Calculated density and effective hole mass for crystals that contain tellurium

The following data cover 17 crystals that contain tellurium. For each, the table gives the density and effective hole mass, calculated with r2SCAN+rVV10 in the unnamed plane-wave code.

| crystal | structure | density (g/cm³) | hole mass (mₑ) |
|---|---|---|---|
| Ge4TeSe2S | Cm | 5.19 | 0.88 |
| Te2C | Pa-3 | 4.19 | 0.66 |
| Te2C | Pnma | 4.35 | 0.58 |
| W3Te4S2 | P1 | 8.78 | 1.11 |
| Al8Te2Se3S3 | P3m1 | 3.31 | 0.32 |
| W3Te5Se | Cm | 9.31 | 1.22 |
| SnBiSbTe4 | R3m | 6.84 | 0.13 |
| Zn5CdTe3Se3 | P3m1 | 5.59 | 0.33 |
| Ge4SnTe4Se | R3m | 6.06 | 0.17 |
| Mg2CdHg2Te5 | C222_1 | 5.84 | 0.23 |
| PTeH2C8F3 | P-1 | 2.64 | 1.41 |
| W2Mo2Te5Se2S | Cm | 8.18 | 1.32 |
| AlGeTe3 | P-31m | 5.37 | 0.32 |
| Sc2TeSeS | Cm | 4.40 | 0.51 |
| GaIn3Te2Se2 | P3m1 | 5.50 | 0.20 |
| Ge2Sn2TeSe2S | Pm | 5.60 | 0.46 |
| ZnPbTe2 | P6_3mc | 6.72 | 0.68 |

Knowing the effective hole mass of a crystal here tells one little about its density.